The mean nearest-neighbour distance and maximum zone-centre phonon frequency without LO shift of 9 crystals of three elements are listed below. They were computed with the unnamed code, using PBE.

\begin{tabular}{lrr}
\hline
crystal & mean nearest-neighbour distance (Å) & max. phonon at Γ, no LO shift (cm⁻¹) \\
\hline
AuB3O6 (C2) & 1.446 & 1469.9 \\
ScAlO3 (I4/mcm) & 1.923 & 885.4 \\
MoSiC2 (P6\_3mc) & 1.937 & 760.3 \\
ScBiO3 (R-3c) & 2.152 & 646.4 \\
TiTaN2 (I4\_1/amd) & 2.149 & 569.3 \\
Rb2PtF6 (P-3m1) & 2.213 & 550.4 \\
Ni3HgC (Pm-3m) & 2.101 & 476.4 \\
Na6BiSb (P-6m2) & 3.158 & 184.7 \\
Hg5Te3Se2 (R3m) & 2.776 & 150.7 \\
\hline
\end{tabular}

- The maximum zone-centre phonon frequency without LO shift and the mean nearest-neighbour distance tend to move in opposite directions. Where the maximum zone-centre phonon frequency without LO shift is higher, the mean nearest-neighbour distance is mostly smaller.
- Compare ScBiO3 with Ni3HgC. The maximum zone-centre phonon frequency without LO shift is higher for ScBiO3 (646.4 cm⁻¹) than for Ni3HgC (476.4 cm⁻¹). Still, the mean nearest-neighbour distance of ScBiO3 is larger, at 2.152 Å against 2.101 Å.
- The 3 crystals that contain oxygen have a mean maximum zone-centre phonon frequency without LO shift of 1000.6 cm⁻¹. For the others, the mean is 448.6 cm⁻¹.